Calculated mean nearest-neighbour distance, density, density of states near the Fermi level and formation energy for crystals of space group Pm

The mean nearest-neighbour distance, density, density of states near the Fermi level and formation energy given here for 8 crystals of space group Pm are results of PBE calculations carried out with VASP.

```
crystal	mean nearest-neighbour distance (Å)	density (g/cm³)	DOS within 0.2 eV of the Fermi level (states/eV per atom)	formation energy (eV/atom)
Nb3WSi4	2.537	7.82	0.605	-0.4061
CoRuSiGe	2.391	7.99	0.583	-0.3398
TiPd3Si3Ge	2.511	7.03	0.517	-0.4493
In3Ag3PbSb	2.870	8.15	0.395	0.0320
NiCu2Ag3Sn2	2.754	9.25	0.385	0.0467
CoNiPd2Si2Sn2	2.402	7.94	0.312	-0.2835
CoPtIr2Si4	2.371	11.07	0.269	-0.6588
Pt3IrSi4	2.426	12.24	0.246	-0.7060
```

Where the density of states near the Fermi level is higher, the density is usually lower. This does not hold for In3Ag3PbSb and CoNiPd2Si2Sn2. The density of states near the Fermi level of In3Ag3PbSb is higher, 0.395 states/eV per atom against 0.312 states/eV per atom, while its density is higher, 8.15 g/cm³ against 7.94 g/cm³. Pt3IrSi4 has the highest density of the table, 12.24 g/cm³, and TiPd3Si3Ge the lowest, 7.03 g/cm³.

It should be kept in mind that volumes calculated with PBE are usually slightly above measured values. The densities are therefore slightly too low. No statement on whether these crystals can be made is implied by the calculations. Some of them have not been made and exist only on paper.